### Crystals of space group P4/mmm compared by density, formation energy, maximum zone-centre phonon frequency without LO shift and minimum optical phonon frequency

The table lists the density, formation energy, maximum zone-centre phonon frequency without LO shift and minimum optical phonon frequency of 16 crystals of space group P4/mmm, calculated with SevenNet-l3i5 in SevenNet.

| crystal | density (g/cm³) | formation energy (eV/atom) | max. phonon at Γ, no LO shift (cm⁻¹) | min. optical phonon at Γ (cm⁻¹) |
|---|---|---|---|---|
| Zr4CuHg | 8.195 | -0.133 | 170 | 54 |
| ScZnAu6 | 14.897 | -0.345 | 182 | 28 |
| TiGaCu6 | 8.073 | -0.067 | 242 | 107 |
| NiPt | 15.723 | -0.113 | 251 | 180 |
| Mn2CoPt | 11.063 | -0.224 | 267 | 139 |
| TaNbC2 | 10.910 | -0.580 | 528 | 122 |
| Ti3GeSnC3 | 6.010 | 0.112 | 531 | -280 |
| Ti2Pb2O5 | 7.521 | -2.057 | 628 | -96 |
| ZrHf2Pb3O9 | 9.241 | -2.490 | 717 | -120 |
| ScTaPb2O6 | 8.848 | -2.331 | 728 | -150 |
| Sr3HfTi2O9 | 5.813 | -3.204 | 739 | -197 |
| LuAl2BiO6 | 8.510 | -2.569 | 763 | -260 |
| Ca2RuSnO6 | 5.124 | -1.831 | 783 | -149 |
| Sc3TiAl2O9 | 4.053 | -2.807 | 795 | -276 |
| YMg2TaO6 | 4.872 | -2.240 | 804 | -322 |
| ZrGe2SnO6 | 5.514 | -1.454 | 864 | -294 |

- NiPt and Sc3TiAl2O9 mark the two ends of the range in density, with 15.723 g/cm³ and 4.053 g/cm³.
- In general, the minimum optical phonon frequency increases with the density, though not in every case.
- ZrHf2Pb3O9 and TiGaCu6 go against this. ZrHf2Pb3O9 has the higher density (9.241 g/cm³ against 8.073 g/cm³), yet its minimum optical phonon frequency, -120 cm⁻¹, is lower than that of TiGaCu6, 107 cm⁻¹.
- Crystals that contain oxygen, 9 in number, average 6.611 g/cm³ in density, compared with 10.696 g/cm³ for the rest.

Any negative value among the phonon frequencies marks an imaginary mode, which indicates that the structure is not stable in this arrangement.